Calculations with r2SCAN-L in VASP gave the band gap and lattice parameter c of 6 crystals of space group Cm shown in the table.

| crystal | band gap (eV) | c (Å) |
|---|---|---|
| Cu2AgC3S3N3 | 2.22 | 5.97 |
| CuAg2C3S3N3 | 2.18 | 6.08 |
| B2SbAs | 0.74 | 8.49 |
| AlSb | 0.00 | 7.48 |
| WMoSiGe3 | 0.00 | 9.35 |
| TaAg2Pt2 | 0.00 | 6.48 |

A larger lattice parameter c mostly goes with a smaller band gap. B2SbAs and TaAg2Pt2 do not follow this tendency. The lattice parameter c of B2SbAs is larger (8.49 Å vs. 6.48 Å), yet its band gap is larger than that of TaAg2Pt2 (0.74 eV vs. 0.00 eV).